Listed here are the volume per atom and density of 15 crystals of three elements, as obtained from PET-OMAD-S calculations run in UPET. The mean atomic mass column needs no calculation, since it follows from the formula alone.

| crystal | volume per atom (Å³) | mean atomic mass (u) | density (g/cm³) |
|---|---|---|---|
| Rb4I3Br (Pm-3m) | 46.58 | 100 | 3.576 |
| CsPbBr3 (cubic perovskite) | 40.51 | 116 | 4.753 |
| ZnCd2Te3 (P3m1) | 32.13 | 112 | 5.796 |
| La3PbS4 (Pm-3m) | 24.85 | 94 | 6.282 |
| AgAu2Sn (Cmcm) | 18.53 | 155 | 13.902 |
| ZrTiGe2 (Cmmm) | 17.09 | 71 | 6.905 |
| InPd2Ge (Pmn2_1) | 17.09 | 100 | 9.722 |
| Hf5Al2C3 (R-3m) | 15.53 | 98 | 10.506 |
| GeSn2C3 (C2/m) | 15.33 | 58 | 6.249 |
| ScTiRu2 (P4/mmm) | 14.87 | 74 | 8.234 |
| TiSiGe (P2/c) | 14.63 | 50 | 5.620 |
| V2SiGe (Pmmm) | 13.28 | 51 | 6.332 |
| CoNiSi2 (Pmn2_1) | 11.61 | 43 | 6.214 |
| Zn2SnO4 (Pbam) | 11.56 | 45 | 6.430 |
| Ti3CN2 (I4/mmm) | 9.46 | 31 | 5.371 |

The largest volume per atom in the table belongs to Rb4I3Br, at 46.58 Å³. The smallest belongs to Ti3CN2, at 9.46 Å³. On the whole, a higher mean atomic mass goes together with a larger volume per atom in this table. Compare AgAu2Sn with Rb4I3Br. The mean atomic mass of AgAu2Sn is higher (155 u against 100 u), while its volume per atom is smaller (18.53 Å³ against 46.58 Å³), contrary to the tendency.